I used GPAW with PBE to calculate the degree of spin polarisation near the Fermi level, maximum atomic spin moment and density of states near the Fermi level of 7 crystals that contain gold. The table collects the results.

\begin{tabular}{lrrrr}
\hline
crystal & structure & degree of spin polarisation (\%) & max. spin moment of an atom (μB) & DOS within 0.2 eV of the Fermi level (states/eV per atom) \\
\hline
CoCu3Au2 & P2/m & 52.30 & 1.6 & 0.6 \\
Mn2ZnAu & P4/mmm & 42.94 & 3.5 & 0.6 \\
Mn2NiAuSb2 & R3m & 48.48 & 4.0 & 0.2 \\
VAu4 & I4/m & 66.00 & 1.8 & 0.9 \\
FeAuSi2 & Pmn2\_1 & 44.00 & 1.1 & 0.2 \\
Fe2Co3Au3 & Pmmm & 64.15 & 2.9 & 0.8 \\
Fe2CoAu & P4/mmm & 68.17 & 2.7 & 1.0 \\
\hline
\end{tabular}

The 3 crystals that contain cobalt have a mean density of states near the Fermi level of 0.8 states/eV per atom, the others one of 0.5 states/eV per atom. Where the density of states near the Fermi level is higher, the degree of spin polarisation near the Fermi level tends to be higher too. One deviation concerns Mn2ZnAu and Mn2NiAuSb2: with 0.6 states/eV per atom against 0.2 states/eV per atom, Mn2ZnAu has the higher density of states near the Fermi level, yet its degree of spin polarisation near the Fermi level, 42.94 %, is lower than the 48.48 % of Mn2NiAuSb2.